### Formation energy and mean nearest-neighbour distance of crystals that contain tin

For 8 crystals that contain tin, LDA calculations in VASP yield the formation energy and mean nearest-neighbour distance shown in the table. The calculations do not produce the mean atomic mass. The formula determines it.

| crystal | mean atomic mass (u) | formation energy (eV/atom) | mean nearest-neighbour distance (Å) |
|---|---|---|---|
| SnO2 (I4_1/amd) | 50 | -1.968 | 2.047 |
| Sn3C (P3m1) | 92 | 0.562 | 2.345 |
| LiCu2Sn (P6_3/mmc) | 63 | -0.228 | 2.453 |
| Ge7Sn (P3m1) | 78 | 0.037 | 2.468 |
| Pd4Ge2SnPb (Cc) | 112 | -0.461 | 2.552 |
| CoSn2 (I4/mcm) | 99 | -0.165 | 2.678 |
| CoAg2Sn (Heusler) | 98 | 0.325 | 2.735 |
| CdSnTeS (P4/mmm) | 98 | -0.306 | 2.824 |

A larger mean nearest-neighbour distance usually goes with a higher mean atomic mass in this set. CdSnTeS and Pd4Ge2SnPb go the other way. CdSnTeS has the larger mean nearest-neighbour distance, 2.824 Å against 2.552 Å, and still its mean atomic mass is lower, 98 u against 112 u. CdSnTeS tops the table in mean nearest-neighbour distance with 2.824 Å. SnO2 sits at the bottom with 2.047 Å.